## The maximum shift of a host atom and defect formation energy of oxygen vacancies in crystals that contain oxygen

Here we look at 18 oxygen vacancies in crystals that contain oxygen. For each one, the table gives the maximum shift of a host atom and defect formation energy, calculated with SevenNet-l3i5 using SevenNet 0.13.0.

| crystal | crystal structure | defect | max. shift of a host atom (Å) | defect formation energy (eV) |
|---|---|---|---|---|
| BaSrO2 | C2/m | O vacancy, −3.6% biaxial strain in the (11-20) plane, cell of 35 atoms | 0.188 | 5.36 |
| TiSiN2O | Cc | O vacancy, cell of 39 atoms | 0.243 | 6.21 |
| HfCdO3 | R32 | O vacancy (2-fold site), cell of 29 atoms | 0.552 | 5.18 |
| Hf2TiSnO8 | Immm | O vacancy (next to 2 Hf and 1 Sn), cell of 23 atoms | 0.411 | 4.88 |
| Ba3Zr2O7 | I4/mmm | O vacancy (site 1 of 3), cell of 23 atoms | 0.219 | 6.45 |
| Mg4SiGeO8 | P3m1 | O vacancy (site 4 of 4), cell of 27 atoms | 0.305 | 4.16 |
| TiSnO4 | Pmn2_1 | O vacancy (next to 2 Sn and 1 Ti), cell of 23 atoms | 0.211 | 3.85 |
| ZrHf3O8 | Amm2 | O vacancy (site 4 of 6), cell of 23 atoms | 0.167 | 6.21 |
| NaCuO | I4/mmm | O vacancy, cell of 35 atoms | 0.118 | 4.14 |
| LaGaSe2O | Pca2_1 | O vacancy, cell of 39 atoms | 0.220 | 4.35 |
| Sc2AlGaO6 | Cm | O vacancy (next to 2 Al and 1 Sc), cell of 29 atoms | 0.535 | 6.04 |
| K2TaNbO6 | Cm | O vacancy (site 4 of 4), cell of 29 atoms | 0.148 | 5.36 |
| Li3AlGa2O6 | Cm | O vacancy (site 3 of 4), cell of 35 atoms | 0.260 | 5.14 |
| AlGa3O6 | R3 | O vacancy (site 2 of 2), cell of 39 atoms | 0.511 | 5.04 |
| MgGaInO4 | R3m | O vacancy (next to 3 In and 1 Mg), cell of 27 atoms | 0.178 | 4.96 |
| TaNbO5 | Pm | O vacancy (site 4 of 5), cell of 27 atoms | 0.191 | 5.39 |
| Hf3TiO8 | I-42m | O vacancy (4-fold site), cell of 23 atoms | 0.265 | 5.70 |
| CaPd3O4 | Pm-3n | O vacancy, cell of 31 atoms | 0.216 | 2.17 |

Knowing the defect formation energy of a crystal here does not tell you much about its maximum shift of a host atom. The maximum shift of a host atom runs from 0.118 Å for the O vacancy in NaCuO up to 0.552 Å for the O vacancy in HfCdO3. The crystals that contain aluminium, 3 in all, have a mean maximum shift of a host atom of 0.435 Å, while the other crystals have a mean of 0.242 Å. A similar defect formation energy does not mean a similar maximum shift of a host atom: the O vacancy in HfCdO3 and the O vacancy in Li3AlGa2O6 have 5.18 eV and 5.14 eV, but 0.552 Å and 0.260 Å. The defects are neutral. Their energies assume that atoms are exchanged with the pure elements.